**Results: Fermi velocity and density of states near the Fermi level of crystals that contain palladium**

In the table, 10 crystals that contain palladium are listed together with their Fermi velocity and density of states near the Fermi level, obtained from r2SCAN calculations performed in VASP. Prior to these calculations, the structures had been relaxed using PBE. The column of mean atomic mass is given for reference and follows from the formula alone.

```
crystal    structure  mean Fermi velocity (×10⁵ m/s)  DOS within 0.2 eV of the Fermi level (states/eV per atom)  mean atomic mass (u)
PdBi            R-3m                            9.47                                                       0.44                157.70
CoPdPt          P3m1                            4.07                                                       0.92                120.14
AgPd2Sn        F-43m                            9.49                                                       0.39                109.86
Co2PdPt         Cmmm                            3.79                                                       0.83                104.84
NbPd3         I4/mmm                            4.67                                                       0.47                103.04
PdSe       NiAs type                            4.63                                                       0.44                 92.70
Co3Pd     Cu3Au type                            3.63                                                       0.75                 70.80
Ni3Pd          Fm-3m                            3.50                                                       1.02                 70.62
NiPdSiGe        Pmm2                            6.47                                                       0.29                 66.46
CoPdSi2       P4/mmm                            4.41                                                       0.63                 55.38
```

In general, the density of states near the Fermi level is lower where the Fermi velocity is higher. A counterexample is CoPdPt, whose Fermi velocity (4.07 ×10⁵ m/s) is higher than that of Co3Pd (3.63 ×10⁵ m/s) but whose density of states near the Fermi level (0.92 states/eV per atom) is higher than the value for Co3Pd (0.75 states/eV per atom). The lowest density of states near the Fermi level was calculated for NiPdSiGe, 0.29 states/eV per atom, whereas Ni3Pd reaches the highest density of states near the Fermi level in the set, 1.02 states/eV per atom. A mean density of states near the Fermi level of 0.78 states/eV per atom is obtained for the 4 crystals that contain cobalt, compared with 0.51 states/eV per atom for the others.